**Point defects in crystals that contain silicon: calculated density of states near the Fermi level and defect formation energy**

The density of states near the Fermi level and defect formation energy given below for 10 point defects in crystals that contain silicon come from calculations with LDA in the unnamed code.

```
crystal     crystal structure                                                      defect  DOS within 0.4 eV of the Fermi level (states/eV per atom)  defect formation energy (eV)
LaNiSi                 I4_1md                           Ni interstitial, cell of 31 atoms                                                        0.7                        -0.115
Hf3Ni2Si3                Cmcm                           Hf interstitial, cell of 49 atoms                                                        0.5                         4.123
NbSiC2                 P6_3mc                          C-on-Si antisite, cell of 32 atoms                                                        0.4                         4.318
CoPd2RuSi8               P2/m           Co-on-Pd antisite (site 1 of 2), cell of 24 atoms                                                        0.3                        -0.389
PdPtSiGe                   Pm  Ge vacancy (next to 4 Pd, 2 Pt and 2 Si), cell of 31 atoms                                                        0.3                         1.146
In2SiS                    R3m                         In-on-Si antisite, cell of 28 atoms                                                        0.2                         0.493
Si2Pb3C                 I-4m2                         Pb-on-Si antisite, cell of 30 atoms                                                        0.2                         0.317
Si4GeSn3                P-43m                                Sn vacancy, cell of 31 atoms                                                        0.2                         3.074
Co4NiSi10                R-3m                           Ni interstitial, cell of 46 atoms                                                        0.2                        -0.218
WMoSi4                   Cmmm                                 W vacancy, cell of 47 atoms                                                        0.1                         3.315
```

At one end of the range sits the C-on-Si antisite in NbSiC2, whose defect formation energy is 4.318 eV, and at the other end sits the Co-on-Pd antisite in CoPd2RuSi8, with -0.389 eV. We see no clear connection between the defect formation energy and the density of states near the Fermi level among these crystals.

The defects are neutral, and their energies are for atoms exchanged with the pure elements.